### Table of Fermi velocity and density of states near the Fermi level for crystals that contain selenium

The table lists the Fermi velocity and density of states near the Fermi level of 7 crystals that contain selenium, which we calculate with revTPSS in VASP. We relax the crystal structures with PBE before these calculations. Unlike the other columns, the mean atomic mass follows directly from the formula.

\begin{tabular}{lrrrr}
\hline
crystal & structure & mean Fermi velocity (×10⁵ m/s) & mean atomic mass (u) & DOS within 0.2 eV of the Fermi level (states/eV per atom) \\
\hline
CrSe & wurtzite & 2.89 & 65 & 0.725 \\
FeSe & NiAs type & 3.23 & 67 & 0.989 \\
Ni2TeSe & P-6m2 & 4.19 & 81 & 0.635 \\
Cu2TeSe & P-6m2 & 6.17 & 83 & 0.570 \\
InTlSeS & P4/mmm & 7.30 & 108 & 0.490 \\
HgSnSe2 & R-3m & 6.17 & 119 & 0.382 \\
HgSbSe2 & P3m1 & 2.59 & 120 & 0.627 \\
\hline
\end{tabular}

Of all entries, FeSe shows the highest density of states near the Fermi level (0.989 states/eV per atom) and HgSnSe2 the lowest density of states near the Fermi level (0.382 states/eV per atom). The mean atomic mass tends to fall as the density of states near the Fermi level rises: where the density of states near the Fermi level is higher, the mean atomic mass is mostly lower. HgSbSe2 and InTlSeS go against this tendency: HgSbSe2 has the higher density of states near the Fermi level (0.627 states/eV per atom against 0.490 states/eV per atom), yet its mean atomic mass is higher, 120 u against 108 u.